Transverse speed of sound and refractive index of crystals of space group R3 that contain oxygen

Below are the transverse speed of sound and refractive index of 12 crystals of space group R3 that contain oxygen. All values come from PBEsol calculations run in the unnamed code.

```json
[
  {"crystal": "YAl3O6", "transverse speed of sound (km/s)": 4.8, "long-wavelength refractive index": 1.94},
  {"crystal": "Zn4Si3GeO12", "transverse speed of sound (km/s)": 4.8, "long-wavelength refractive index": 2.06},
  {"crystal": "Y3InO6", "transverse speed of sound (km/s)": 3.2, "long-wavelength refractive index": 2.08},
  {"crystal": "Mg2HfTiO6", "transverse speed of sound (km/s)": 3.8, "long-wavelength refractive index": 2.10},
  {"crystal": "HfZn2SiO6", "transverse speed of sound (km/s)": 3.8, "long-wavelength refractive index": 2.13},
  {"crystal": "Zn4SiGe3O12", "transverse speed of sound (km/s)": 4.3, "long-wavelength refractive index": 2.15},
  {"crystal": "AlIn3O6", "transverse speed of sound (km/s)": 3.4, "long-wavelength refractive index": 2.16},
  {"crystal": "La2MgHfO6", "transverse speed of sound (km/s)": 2.8, "long-wavelength refractive index": 2.18},
  {"crystal": "Sc2GaInO6", "transverse speed of sound (km/s)": 3.8, "long-wavelength refractive index": 2.18},
  {"crystal": "NaZr2BiO6", "transverse speed of sound (km/s)": 3.1, "long-wavelength refractive index": 2.30},
  {"crystal": "LiTaNbAgO6", "transverse speed of sound (km/s)": 2.8, "long-wavelength refractive index": 2.48},
  {"crystal": "TiZn2PbO6", "transverse speed of sound (km/s)": 2.9, "long-wavelength refractive index": 2.60}
]
```

Across the table, the refractive index tends to be lower in crystals whose transverse speed of sound is higher. Compare Zn4SiGe3O12 and Y3InO6: the transverse speed of sound is 4.3 km/s for Zn4SiGe3O12 and 3.2 km/s for Y3InO6, while the refractive index is 2.15 and 2.08. So the crystal with the higher transverse speed of sound here has the higher refractive index. The refractive index is highest for TiZn2PbO6 (2.60) and lowest for YAl3O6 (1.94).

Some of these crystals exist only on paper. Calculations like these do not show whether they can be made.